## Crystals of space group I4/mmm: minimum direct gap, effective electron mass, formation energy and elastic constant C13

The table lists the minimum direct gap, effective electron mass, formation energy and elastic constant C13 of 8 crystals of space group I4/mmm, calculated with r2SCAN in the unnamed plane-wave code.

```
crystal      minimum direct gap (eV)  electron mass (mₑ)  formation energy (eV/atom)  C13 (GPa)
Ba8As4H2O                      0.990                0.29                       -1.40      18.63
Cd3Br4F2                       2.553                0.29                       -1.45      12.10
Na4LiBr5                       5.013                0.34                       -1.87      11.02
Sc3In2N5                       0.983                0.34                       -1.24     129.10
YSc2InN4                       1.065                0.36                       -1.49     123.85
Na4MgTe2Cl2                    2.017                0.37                       -1.39      17.45
K2Na3Cl5                       5.639                0.43                       -2.12       8.07
Na4LiH5                        4.489                0.57                       -0.29      12.61
```

With 129.10 GPa, Sc3In2N5 has the highest elastic constant C13 in the table, while K2Na3Cl5 has the lowest, 8.07 GPa. For most crystals in the table, a higher elastic constant C13 corresponds to a smaller minimum direct gap. The trend is broken by YSc2InN4 and Ba8As4H2O. With 123.85 GPa, YSc2InN4 has a higher elastic constant C13 than Ba8As4H2O with 18.63 GPa, but the minimum direct gap of YSc2InN4 (1.065 eV) is larger than that of Ba8As4H2O (0.990 eV). Of the crystals in the table, 4 contain sodium. Their mean elastic constant C13 is 12.29 GPa, while that of the others is 70.92 GPa.